The table lists the elastic constant C11, Debye temperature, mean nearest-neighbour distance and shear modulus of 8 crystals of four elements. All values were calculated with MACE-MPA-0 in MACE.

```
crystal	structure	C11 (GPa)	elastic Debye temperature (K)	mean nearest-neighbour distance (Å)	shear modulus (GPa)
Zr4Nb2CN5	P-3m1	509	665.9	2.264	155
Na2NbSbO6	P4/mmm	354	658.9	2.152	101
Ga3InB4O12	R32	352	602.9	1.515	71
YCuTeO	P3m1	113	213.2	2.281	18
Mg2Zn2CdS5	R3m	94	301.4	2.410	22
In4SbP2N	R3m	85	216.3	2.457	19
Zn5CdTeS5	P3m1	85	251.5	2.407	20
Ba2SrBiP	P4/mmm	49	159.4	3.221	13
```

For Zr4Nb2CN5, the elastic constant C11 is 509 GPa. No other crystal here reaches that. At the other end stands Ba2SrBiP, with 49 GPa. In most pairs of crystals, the one with the higher elastic constant C11 has the smaller mean nearest-neighbour distance. Check Zr4Nb2CN5 and Ga3InB4O12 for yourself. Zr4Nb2CN5 has the higher elastic constant C11 (509 GPa, against 352 GPa for Ga3InB4O12), yet its mean nearest-neighbour distance (2.264 Å) is larger than that of Ga3InB4O12 (1.515 Å).

These calculations do not tell whether each crystal can be made. Some of them are only hypothetical.